The table below gives the electron affinity, minimum direct gap and ionisation energy of 9 films that contain gallium. All values were obtained from MS2 calculations carried out in GPAW. The structures were not relaxed in this step but had already been optimised with PBE.

```
crystal,crystal structure,film,electron affinity (eV),minimum direct gap (eV),ionisation energy (eV)
GaPO4(100),I-4,7.5 Å,5.30,3.340,8.63
GaP(11-20),wurtzite,3.9 Å,3.80,2.309,6.01
GaAlP2(11-20),P3m1,9.7 Å,3.87,2.141,5.87
Ga2AsP(100),Pmn2_1,7.9 Å,3.77,2.034,5.57
AlGa3As2P2(010),Cm,8.0 Å,4.09,1.761,5.51
AlGaInP3(010),Cm,6.0 Å,4.84,1.026,5.69
GaAs(110),zinc blende,22.4 Å,4.21,0.896,5.10
AlGa2P3(010),Imm2,5.8 Å,5.16,0.868,5.77
Ga4As3P(010),Cm,6.0 Å,4.82,0.768,5.31
```

- Of the crystals considered, GaPO4(100) has the highest ionisation energy, at 8.63 eV, whereas GaAs(110), at 5.10 eV, has the lowest.
- A higher ionisation energy is, on the whole, accompanied by a larger minimum direct gap.
- AlGa2P3(010) and AlGa3As2P2(010) depart from this pattern: with 5.77 eV against 5.51 eV, AlGa2P3(010) has the higher ionisation energy, yet its minimum direct gap of 0.868 eV is smaller than the 1.761 eV found for AlGa3As2P2(010).
- The mean ionisation energy is 5.37 eV for the 4 crystals that contain arsenic and 6.39 eV for those that do not.
- GaAlP2(11-20) and AlGa2P3(010) are almost indistinguishable in ionisation energy (5.87 eV against 5.77 eV), yet their minimum direct gap differs substantially, being 2.141 eV for GaAlP2(11-20) and 0.868 eV for AlGa2P3(010).